Below are PBEsol results for 8 point defects in crystals that contain selenium. The calculations were run in VASP 6.6.1 and give the maximum gap near the Fermi level and maximum shift of a host atom of each crystal.

| crystal | crystal structure | defect | max. gap near the Fermi level (eV) | max. shift of a host atom (Å) |
|---|---|---|---|---|
| CdPb2SeS2 | P-3m1 | S vacancy, cell of 23 atoms | 0.343 | 0.183 |
| In2Se3 | P6_1 | Se vacancy (site 1 of 3), cell of 29 atoms | 1.032 | 0.736 |
| ZrHf2Se6 | – | Se vacancy (next to 3 Hf), sheet, cell of 26 atoms | 0.784 | 0.324 |
| Cd4Te2SeS | Pm | Te-on-S antisite, cell of 32 atoms | 0.217 | 0.233 |
| Mg4TeSe3 | Cm | Se-on-Mg antisite (site 2 of 4), cell of 32 atoms | 1.186 | 0.262 |
| Ga2CuAgSe4 | I-4 | O interstitial, cell of 33 atoms | 0.263 | 0.553 |
| MgSe | zinc blende | Se interstitial, cell of 33 atoms | 1.953 | 1.225 |
| MgZnSe2 | R3m | Mg-on-Zn antisite, cell of 28 atoms | 1.755 | 0.098 |

The maximum gap near the Fermi level of the Se interstitial in MgSe is the largest in this set, at 1.953 eV. At the other end, the Te-on-S antisite in Cd4Te2SeS has a maximum gap near the Fermi level of 0.217 eV. Knowing the maximum shift of a host atom of a crystal in this table does not help predict its maximum gap near the Fermi level. Splitting the table helps here. The 3 crystals that contain magnesium average 1.631 eV in maximum gap near the Fermi level, and the rest average 0.528 eV.